## Crystals of space group C2/c: minimum direct gaps

I computed minimum direct gaps for 8 crystals of space group C2/c with HSE06@PBE, using GPAW 26.7.0. The results are in the table. The structures were relaxed beforehand with PBE. The mean atomic mass is not a calculated result. It follows from the formula.

<table>
<tr><th>crystal</th><th>mean atomic mass (u)</th><th>minimum direct gap (eV)</th></tr>
<tr><td>MgSiO3</td><td>20</td><td>6.49</td></tr>
<tr><td>Li2ZrO3</td><td>26</td><td>5.84</td></tr>
<tr><td>Li6Hf2O7</td><td>34</td><td>5.94</td></tr>
<tr><td>Y2C2N4O</td><td>30</td><td>4.98</td></tr>
<tr><td>YNbO4</td><td>41</td><td>5.75</td></tr>
<tr><td>LiAuS2</td><td>67</td><td>1.47</td></tr>
<tr><td>Li6Hf2S7</td><td>42</td><td>2.99</td></tr>
<tr><td>Li6Hf2Se7</td><td>63</td><td>2.52</td></tr>
</table>

A higher mean atomic mass tends to go with a smaller minimum direct gap, though not in every case. Li6Hf2O7 and Li2ZrO3 go against this. Li6Hf2O7 has the higher mean atomic mass (34 u against 26 u), yet its minimum direct gap is larger: 5.94 eV against 5.84 eV. The minimum direct gap decreases steadily along Li6Hf2O7 5.94 eV, Li6Hf2S7 2.99 eV, Li6Hf2Se7 2.52 eV, where only one element changes, down its group.